Calculations with r2SCAN0 in the unnamed plane-wave code supply the density and minimum direct gap of 6 crystals that contain oxygen, and these values make up the table below.

```
crystal	structure	density (g/cm³)	minimum direct gap (eV)
Cs2Ge2O3	R-3m	4.7	2.786
Cs2Sn2O3	R-3m	5.1	2.478
Cs2Pb2O3	R-3m	6.5	2.878
WO3	P4/nmm	7.0	2.792
HfSiO4	I4_1/amd	7.0	8.895
HfSnO4	I4_1md	8.2	5.472
```

A general tendency may be observed here: the larger the minimum direct gap, the higher, as a rule, the density. The tendency does not hold in every case. Compare Cs2Ge2O3 and Cs2Sn2O3: the former has the larger minimum direct gap (2.786 eV against 2.478 eV), but its density is lower (4.7 g/cm³ against 5.1 g/cm³).

The density is highest for HfSnO4, which reaches 8.2 g/cm³, and lowest for Cs2Ge2O3, which has 4.7 g/cm³. The density increases steadily along Cs2Ge2O3 4.7 g/cm³, Cs2Sn2O3 5.1 g/cm³, Cs2Pb2O3 6.5 g/cm³, where one element is replaced by the next one down its group. If we separate the 3 crystals that contain caesium from the rest, we find a mean density of 5.4 g/cm³ for them and of 7.4 g/cm³ for the others.